# Defect formation energy and density of states near the Fermi level of point defects in crystals that contain gold

Calculations with r2SCAN in the unnamed code gave the defect formation energy and density of states near the Fermi level of 8 point defects in crystals that contain gold, which are listed in the table.

```
crystal      crystal structure                                                 defect  defect formation energy (eV)  DOS within 0.4 eV of the Fermi level (states/eV per atom)
CaAu5                    F-43m                       O interstitial, cell of 25 atoms                          -0.5                                                      0.256
K2AuBr4                 P4/mmm                           Au vacancy, cell of 27 atoms                           0.4                                                      0.221
AuO                       C2/c             Au vacancy (next to 2 O), cell of 31 atoms                           0.4                                                      0.166
AgAu7                    Fm-3m  Au vacancy (next to 2 Ag and 10 Au), cell of 31 atoms                           0.5                                                      0.257
SrAu5                   P6/mmm             Au vacancy (8-fold site), cell of 53 atoms                           0.7                                                      0.326
Th3Au4                     R-3                      Au interstitial, cell of 29 atoms                           0.9                                                      0.765
Sr2AlGa3Au4              P-4m2                      Ga interstitial, cell of 31 atoms                           1.4                                                      0.379
CaAl8Au4Si                P4mm             Au vacancy (site 3 of 4), cell of 27 atoms                           3.2                                                      0.272
```

The density of states near the Fermi level ranged from 0.166 states/eV per atom for the Au vacancy in AuO to 0.765 states/eV per atom for the Au interstitial in Th3Au4. A higher defect formation energy tended to go with a higher density of states near the Fermi level in this table. Not every pair followed it. The Au vacancy in CaAl8Au4Si had a higher defect formation energy than the Au interstitial in Th3Au4 (3.2 eV against 0.9 eV), but a density of states near the Fermi level of 0.272 states/eV per atom, which was lower than the 0.765 states/eV per atom of the Au interstitial in Th3Au4.

Only neutral defects were considered, and each energy assumes that atoms were exchanged with the pure elements.